For 10 films with (100) faces I computed the mean nearest-neighbour distance and surface energy with MACE-MPA-0 in MACE. The table gives the results.

| crystal | crystal structure | film | mean nearest-neighbour distance (Å) | surface energy (J/m²) |
|---|---|---|---|---|
| Zr2SiPb(100) | Pmn2_1 | 6.0 Å | 2.777 | 1.303 |
| La2AlPtSi2(100) | Imm2 | 4.3 Å | 2.640 | 1.028 |
| TaWSi4(100) | C2/m | 8.0 Å | 2.575 | 1.966 |
| CaCu2Si2(100) | I4/mmm | 4.1 Å | 2.475 | 1.080 |
| AlGa4As4P(100) | Imm2 | 6.0 Å | 2.407 | 0.631 |
| FeCoNi(100) | I4mm | 4.9 Å | 2.402 | 2.425 |
| In2CuAgS4(100) | I-4 | 14.0 Å | 2.371 | 0.720 |
| Sr2HfSnO6(100) | I4/m | 8.7 Å | 2.130 | 1.192 |
| Si3GeC2(100) | I-4m2 | 8.2 Å | 1.962 | 1.500 |
| AlGaO3(100) | C2/m | 11.8 Å | 1.860 | 0.630 |

Of all entries, FeCoNi(100) shows the highest surface energy, at 2.425 J/m², while the lowest surface energy belongs to AlGaO3(100), at 0.630 J/m². The mean nearest-neighbour distance and the surface energy do not appear to be related in any clear way here. Averaged over the 3 crystals that contain aluminium, the surface energy is 0.763 J/m², against 1.455 J/m² for the rest. For AlGa4As4P(100) the mean nearest-neighbour distance is 2.407 Å and the surface energy 0.631 J/m². For FeCoNi(100) the mean nearest-neighbour distance is similar at 2.402 Å, but the surface energy is clearly different at 2.425 J/m².